Lattice parameter a and density of crystals of space group P6_3mc that contain carbon, as calculated

Let's start with the table. It holds the lattice parameter a and density of 8 crystals of space group P6_3mc that contain carbon, all computed with rev-vdW-DF2 in VASP.

```
crystal  a (Å)  density (g/cm³)
GePb4C3   3.89             8.84
GePb3C2   3.95             8.58
HfSiC2    3.30             7.29
GeSn3C2   3.80             6.23
ZrSiC2    3.30             4.47
TiSiC2    3.18             3.54
Si4GeC3   3.05             3.51
SiC       3.09             3.19
```

If you sort by density, the lattice parameter a tends to climb along with it. It is a tendency, not a strict rule. Not every pair fits. For GePb4C3 the density is 8.84 g/cm³ and for GePb3C2 it is 8.58 g/cm³, so GePb4C3 is ahead there. Its lattice parameter a, however, is smaller: 3.89 Å for GePb4C3, 3.95 Å for GePb3C2. Averaged over the 5 crystals that contain silicon, the lattice parameter a is 3.18 Å. Over the remaining crystals it is 3.88 Å.